Computed densities of states near the Fermi level for crystals of space group Cm that contain sulfur

Below are 8 crystals of space group Cm that contain sulfur with their densities of states near the Fermi level. The values come from calculations with LDA, run in GPAW 26.7.0. The structures were not relaxed with the method used here. They were relaxed with PBE+D3(BJ) first. The mean atomic mass comes from the chemical formula, not from the calculations.

```
crystal	DOS within 0.2 eV of the Fermi level (states/eV per atom)	mean atomic mass (u)
V2AsPS6	0.6	40.0
TaMoSe2S2	0.5	83.2
TaBiSe2S2	0.3	102.0
TiWSe2S2	0.5	75.6
TaSn2Se3S3	0.2	83.5
VSn2Se5S	0.3	79.5
TaWS4	0.4	82.2
Hf2TaSeS5	0.3	86.4
```

- The density of states near the Fermi level ranges from 0.2 states/eV per atom for TaSn2Se3S3 to 0.6 states/eV per atom for V2AsPS6.
- In general, the higher the mean atomic mass, the lower the density of states near the Fermi level.
- An exception is TaMoSe2S2. It has a higher mean atomic mass than VSn2Se5S (83.2 u and 79.5 u), yet a higher density of states near the Fermi level (0.5 states/eV per atom and 0.3 states/eV per atom).
- Crystals that contain tantalum, 5 of them, have a mean density of states near the Fermi level of 0.3 states/eV per atom. The remaining ones have a mean of 0.5 states/eV per atom.
- TaSn2Se3S3 and TaWS4 nearly match in mean atomic mass, at 83.5 u and 82.2 u. They differ clearly in density of states near the Fermi level, at 0.2 states/eV per atom and 0.4 states/eV per atom.